Below you will find shear modulus, longitudinal speed of sound and Debye temperature of 11 crystals that contain sulfur. The numbers come from PBEsol calculations run in VASP.

| crystal | shear modulus (GPa) | longitudinal speed of sound (km/s) | elastic Debye temperature (K) |
|---|---|---|---|
| Ca3ZnS4 (Pm-3m) | 40 | 6.18 | 429.6 |
| BeS2 (Cccm) | 15 | 5.47 | 334.7 |
| HfS2 (Pca2_1) | 47 | 4.83 | 322.7 |
| Ba3SeS2 (P-3m1) | 25 | 4.07 | 238.2 |
| Pb4TeSeS2 (C2/m) | 30 | 3.39 | 208.2 |
| SnS (WC type) | 15 | 3.64 | 196.0 |
| In2S3 (Imm2) | 13 | 3.11 | 195.9 |
| Cd2TeS (Pmn2_1) | 16 | 3.58 | 183.7 |
| GaAgHg2Se3S (Cm) | 17 | 3.38 | 177.0 |
| Hg3TeSeS (Imm2) | 14 | 2.95 | 142.7 |
| Cs4SeS4 (P-43m) | 7 | 2.50 | 134.9 |

The longitudinal speed of sound is highest for Ca3ZnS4, at 6.18 km/s, and lowest for Cs4SeS4, at 2.50 km/s. Sorting by longitudinal speed of sound mostly sorts by Debye temperature as well: crystals with a higher longitudinal speed of sound generally show a higher Debye temperature. The trend breaks for SnS and Pb4TeSeS2. With 3.64 km/s against 3.39 km/s, the longitudinal speed of sound of SnS is higher, while its Debye temperature of 196.0 K is lower than the 208.2 K of Pb4TeSeS2.